# Calculated minimum direct gaps of crystals of three elements

For 8 crystals of three elements, the table gives the minimum direct gaps as calculated with MS-B86bl in VASP 6.6.1. The crystal structures had been relaxed with r2SCAN beforehand. Unlike the other columns, the mean atomic mass is fixed by the chemical formula.

| crystal | mean atomic mass (u) | minimum direct gap (eV) |
|---|---|---|
| MgHg4S5 (I-4m2) | 98.7 | 0.286 |
| CoBiO3 (R3m) | 63.2 | 0.756 |
| TiZnBr6 (R-3) | 74.1 | 1.599 |
| MgCdO2 (Pmmn) | 42.2 | 1.882 |
| TiZnCl6 (R-3) | 40.7 | 2.266 |
| MgZnO2 (Pmmn) | 30.4 | 3.203 |
| TiZnF6 (R-3) | 28.4 | 4.502 |
| CaMgO2 (Pmmn) | 24.1 | 4.823 |

The minimum direct gap tends to fall as the mean atomic mass rises. TiZnBr6 and CoBiO3 run against this tendency. TiZnBr6 has the higher mean atomic mass, 74.1 u against 63.2 u, but its minimum direct gap, 1.599 eV, is larger than the 0.756 eV of CoBiO3. Highest value of minimum direct gap: CaMgO2, 4.823 eV. Lowest value: MgHg4S5, 0.286 eV.